Log entry: formation energy and maximum atomic spin moment of crystals of space group P-43m

The numbers in this table are calculated, not measured: formation energy and maximum atomic spin moment for 8 crystals of space group P-43m, from PBE runs in GPAW 26.7.0. For the mean atomic mass, the formula is all we need, so it isn't a result of the calculations.

| crystal | formation energy (eV/atom) | max. spin moment of an atom (μB) | mean atomic mass (u) |
|---|---|---|---|
| VCo4Mo3Si4 | -0.2957 | 0.48 | 57.24 |
| CdNiAu3Se4 | 0.0192 | 0.55 | 119.77 |
| CdNiAg3Se4 | -0.0603 | 0.70 | 90.07 |
| V4Ni4Si3Sn | -0.2478 | 1.17 | 53.46 |
| V4Ni4Si3Pb | -0.1586 | 1.24 | 60.83 |
| Fe4P | 0.5427 | 1.98 | 50.87 |
| Fe4N | 0.2923 | 2.19 | 47.48 |
| Fe4As | 0.7520 | 2.25 | 59.66 |

Formation energy and maximum atomic spin moment tend to go up together here: where the formation energy is higher, the maximum atomic spin moment is mostly larger as well. Not every pair follows it. For CdNiAu3Se4 the formation energy is 0.0192 eV/atom and for V4Ni4Si3Sn it is -0.2478 eV/atom, but the maximum atomic spin moment of CdNiAu3Se4 (0.55 μB) is smaller than that of V4Ni4Si3Sn (1.17 μB). The maximum atomic spin moment of Fe4As is largest in the table at 2.25 μB, while that of VCo4Mo3Si4 is smallest at 0.48 μB.